For 12 crystals of space group I-42m that contain oxygen, the electronic permittivity and band gap were calculated with PBE in VASP, and the results are collected in the following table.

\begin{tabular}{lrr}
\hline
crystal & electronic relative permittivity & band gap (eV) \\
\hline
ZrHf3O8 & 5.140 & 4.4 \\
Zr3HfO8 & 5.371 & 4.1 \\
LaLuAl2O6 & 4.498 & 3.9 \\
BaSrHf2O6 & 4.510 & 3.8 \\
ZrHf2SnO8 & 5.161 & 3.6 \\
Zr3TiO8 & 5.709 & 3.4 \\
ZrHf2TiO8 & 5.488 & 3.3 \\
LaAl2BiO6 & 5.969 & 2.5 \\
ZrTi3O8 & 7.067 & 2.5 \\
HfTi3O8 & 6.961 & 2.5 \\
SrCaTi2O6 & 6.341 & 2.1 \\
ZrSn3O8 & 5.423 & 1.7 \\
\hline
\end{tabular}

In general, a larger band gap is accompanied by a lower electronic permittivity, although the relation is not strict. The tendency does not hold for LaAl2BiO6 and ZrSn3O8. Here LaAl2BiO6 has the larger band gap (2.5 eV, against 1.7 eV for ZrSn3O8), but its electronic permittivity, 5.969, is higher than the 5.423 found for ZrSn3O8. Another deviation is observed for ZrHf3O8 and LaLuAl2O6. Of the two, the larger band gap belongs to ZrHf3O8, at 4.4 eV against 3.9 eV, whereas the electronic permittivity of ZrHf3O8 is higher, at 5.140 against 4.498. A mean band gap of 3.6 eV is obtained for the 6 crystals that contain hafnium, as compared with 2.7 eV for the others.

Whether each of these crystals can actually be made is not established by such calculations. Some are known only as computed structures.